The lattice parameter c and volume per atom shown for these 9 crystals of space group P6_3/mcm that contain germanium are calculated values, obtained with PBE in VASP 6.6.1. The mean atomic mass column is read off the formula, not computed in the runs.

```
crystal     c (Å)  mean atomic mass (u)  volume per atom (Å³)
La5CoGe3     7.18                107.93                  28.2
Zr3V2Ge3     5.26                 74.18                  17.4
Ti3V2Ge3     5.06                 57.92                  15.2
Cr3Mo2Ge3C   5.26                 64.20                  13.4
Cr5CuGe3     4.99                 60.16                  13.2
V5Ge3B       4.94                 53.71                  12.8
V3Fe2Ge3C    5.00                 54.94                  12.3
Cr3Ni2Ge3C   5.06                 55.92                  11.8
Co5Ge3C      5.19                 58.29                  11.4
```

A larger volume per atom generally goes with a higher mean atomic mass here, although individual crystals may not follow it. One pair that goes against it is V5Ge3B and Co5Ge3C. Although V5Ge3B has the larger volume per atom, 12.8 Å³ compared with 11.4 Å³, its mean atomic mass of 53.71 u is lower than the 58.29 u of Co5Ge3C. Of all the crystals listed, La5CoGe3 has the largest volume per atom (28.2 Å³) and Co5Ge3C the smallest volume per atom (11.4 Å³). Averaged over the 4 crystals that contain carbon, the volume per atom comes to 12.2 Å³. For the others it is 17.4 Å³. Densities from PBE are usually slightly too low, because the calculated volumes are slightly larger than measured.